Work function and mean nearest-neighbour distance of films with (100) faces

The values in the following table are work function and mean nearest-neighbour distance for 11 films with (100) faces, all computed with PBE in CP2K.

```
crystal          crystal structure                     film  work function (eV)  mean nearest-neighbour distance (Å)
InBi(100)                        –  12 Å, Bi at the surface                 3.9                                3.233
Ag3Sn(100)                    Pmmn                    9.8 Å                 4.4                                2.984
Y3Au2(100)                       –   8 Å, Au at the surface                 3.5                                2.942
Ti2Ge2BiSb(100)                  –   7 Å, Bi at the surface                 4.0                                2.720
TiSi(100)                        –  11 Å, Ti at the surface                 3.9                                2.633
WMoSi2Ge2(100)                   –   8 Å, Ge at the surface                 4.6                                2.627
TaAsP(100)                    C2/m                   12.1 Å                 4.8                                2.567
Zr2TiWSi4(100)                   –    7 Å, W at the surface                 4.1                                2.504
Pt2Si(100)                  I4/mmm                    6.0 Å                 5.1                                2.446
AlNiPtAs(100)               Pmn2_1                    5.6 Å                 4.9                                2.406
NiSi(100)                     Pnma                   10.3 Å                 4.7                                2.290
```

Broadly, a larger work function comes with a smaller mean nearest-neighbour distance in this table, although the pattern is not strict. The tendency does not hold for Ag3Sn(100) and TiSi(100). Although Ag3Sn(100) has the larger work function, 4.4 eV compared with 3.9 eV, its mean nearest-neighbour distance of 2.984 Å is larger than the 2.633 Å of TiSi(100). The largest mean nearest-neighbour distance in the table belongs to InBi(100) (3.233 Å), the smallest to NiSi(100) (2.290 Å).